### Crystals that contain cobalt compared by longitudinal speed of sound, Debye temperature and density

Calculations with SevenNet-0 in SevenNet supplied the longitudinal speed of sound, Debye temperature and density shown for the 12 crystals that contain cobalt in this table.

| crystal | structure | longitudinal speed of sound (km/s) | elastic Debye temperature (K) | density (g/cm³) |
|---|---|---|---|---|
| MnFeCoNi5 | Pmmm | 5.157 | 386.9 | 8.7 |
| MnCoO3 | R-3 | 6.032 | 460.9 | 5.4 |
| MnZnCo2F8 | Pm | 5.257 | 353.9 | 4.3 |
| MnCo6Pt | P4/mmm | 4.695 | 330.5 | 10.8 |
| MnFeCo3Ni3 | P-4m2 | 4.645 | 350.9 | 8.8 |
| Fe3Co4Ni4Pt | Pmm2 | 4.761 | 332.1 | 10.1 |
| TiVCo2 | Pmm2 | 5.254 | 308.8 | 7.2 |
| Fe2CoNi | Pmm2 | 5.097 | 358.9 | 8.4 |
| CoNi2PdSi8 | Pmm2 | 5.823 | 259.0 | 5.0 |
| In6CoCu2Au3 | P2/m | 3.200 | 150.7 | 9.6 |
| MnCoNi5Ir | Pmmm | 5.042 | 353.6 | 10.8 |
| CoPdSi | Pm | 5.408 | 325.1 | 8.4 |

The longitudinal speed of sound and the density largely move against each other, and a lower density is found mostly among the crystals whose longitudinal speed of sound is higher. Not every pair follows it, however. For MnCoNi5Ir the longitudinal speed of sound is 5.042 km/s and for MnFeCo3Ni3 it is 4.645 km/s, so MnCoNi5Ir has the higher longitudinal speed of sound, but its density of 10.8 g/cm³ is higher than the 8.8 g/cm³ found for MnFeCo3Ni3. The same pattern is broken again by MnCoO3 and MnZnCo2F8. Here MnCoO3 shows the higher longitudinal speed of sound (6.032 km/s, while MnZnCo2F8 has 5.257 km/s), and still the density of MnCoO3, 5.4 g/cm³, is higher than the 4.3 g/cm³ of MnZnCo2F8.